Runs with LDA in VASP give the band gap and volume per atom of 12 crystals of space group C2 shown below. The formula alone fixes the mean atomic mass, so no calculation enters that column.

| crystal | band gap (eV) | volume per atom (Å³) | mean atomic mass (u) |
|---|---|---|---|
| CO2 | 7.6 | 8.99 | 14.7 |
| SiO2 | 5.7 | 17.00 | 20.0 |
| Si5SnC6 | 1.4 | 11.01 | 27.6 |
| GeO2 | 3.4 | 19.52 | 34.9 |
| Sc2AlGaIn2N6 | 2.2 | 10.71 | 41.7 |
| ZrHf2Si2SnO12 | 3.8 | 19.90 | 45.3 |
| SnO2 | 2.3 | 26.49 | 50.2 |
| LuY2ScTa4O16 | 3.8 | 11.40 | 57.4 |
| W2MoSi4Ge2 | 0.0 | 13.69 | 80.1 |
| Mg5CdTe6 | 0.3 | 25.85 | 83.3 |
| GeSnTe2S2 | 0.2 | 29.31 | 85.1 |
| In2Au2Se3S | 0.7 | 24.22 | 111.6 |

As a rule, where the volume per atom is larger, the mean atomic mass is higher too. Exceptions exist, among them SiO2 and Sc2AlGaIn2N6. The volume per atom of SiO2 is larger (17.00 Å³ versus 10.71 Å³), while its mean atomic mass is lower (20.0 u versus 41.7 u). The largest volume per atom belongs to GeSnTe2S2 (29.31 Å³), the smallest to CO2 (8.99 Å³).